Please find below the effective hole mass, effective electron mass and mean nearest-neighbour distance of 8 crystals that contain yttrium, which I calculated with PBEsol in GPAW.

```
crystal           hole mass (mₑ)  electron mass (mₑ)  mean nearest-neighbour distance (Å)
CaY2Se4 (spinel)            0.65                0.47                               2.8049
Y2Se2S (P-6m2)              0.28                0.85                               2.7363
NaLiY2S4 (Cm)               0.49                0.47                               2.6616
Y2SeO2 (P-3m1)              0.62                0.62                               2.3941
LuYO3 (Pnma)                0.96                0.44                               2.1820
YScO3 (P-3m1)               1.11                1.03                               2.1810
YTlGe2N4 (I-4)              0.94                0.54                               2.0248
LaYNb2O8 (C2)               1.76                1.25                               1.9541
```

Crystals with a larger effective hole mass tend, on the whole, to have a smaller mean nearest-neighbour distance. An exception can be seen in CaY2Se4, whose effective hole mass (0.65 mₑ) is larger than that of NaLiY2S4 (0.49 mₑ), while its mean nearest-neighbour distance (2.8049 Å) is larger than that of NaLiY2S4 (2.6616 Å).